Listed are 10 crystals that contain sodium together with their band gaps. The numbers come from calculations with PBEsol, run in CP2K. Be aware that the structures were not relaxed with the same method. The relaxation was done earlier with PBE. No calculation is behind the mean atomic mass. It is fixed by the composition given in the formula.

| crystal | band gap (eV) | mean atomic mass (u) |
|---|---|---|
| CsNaCd8Bi6 (Pmmm) | 0.00 | 144.32 |
| CsNaNbSe2 (P3m1) | 0.00 | 81.35 |
| RbNaNbSe2 (P3m1) | 0.00 | 71.86 |
| KNaNbSe2 (P3m1) | 0.00 | 62.59 |
| Na2NbAuO4 (P-6m2) | 0.00 | 49.98 |
| K2NaNb3S9 (P3m1) | 0.44 | 44.56 |
| KNa2Nb3S9 (P3m1) | 0.42 | 43.49 |
| Na2WO4 (spinel) | 4.71 | 41.97 |
| Na2NbPS6 (R3) | 0.53 | 36.22 |
| NaLiNbPS6 (R3) | 0.71 | 34.62 |

As a rough rule in this set, the larger the band gap, the lower the mean atomic mass, with some pairs breaking the pattern. K2NaNb3S9 runs against this trend. Its band gap is larger than that of KNa2Nb3S9 (0.44 eV against 0.42 eV), yet its mean atomic mass is higher (44.56 u against 43.49 u).